### A computational survey of elastic constant C44, longitudinal speed of sound and density in crystals that contain fluorine

I calculated the elastic constant C44, longitudinal speed of sound and density of 7 crystals that contain fluorine with r2SCAN in VASP and list the results in the table below.

| crystal | structure | C44 (GPa) | longitudinal speed of sound (km/s) | density (g/cm³) |
|---|---|---|---|---|
| LiF | rock salt | 80.40 | 8.2 | 2.7 |
| AlF3 | R-3c | 89.16 | 6.6 | 3.3 |
| KCaF3 | cubic perovskite | 17.26 | 6.0 | 2.6 |
| KMnF3 | cubic perovskite | 24.99 | 5.8 | 3.4 |
| RbMnF3 | cubic perovskite | 30.57 | 5.3 | 4.3 |
| CsMnF3 | cubic perovskite | 36.00 | 4.8 | 5.0 |
| BaTiF6 | R-3m | 18.36 | 4.7 | 4.4 |

As a rule, though not without exceptions, the crystals with a higher longitudinal speed of sound are those whose density is lower. Compare LiF and KCaF3. The longitudinal speed of sound of LiF is higher (8.2 km/s against 6.0 km/s), but its density is higher (2.7 g/cm³ against 2.6 g/cm³), contrary to the tendency.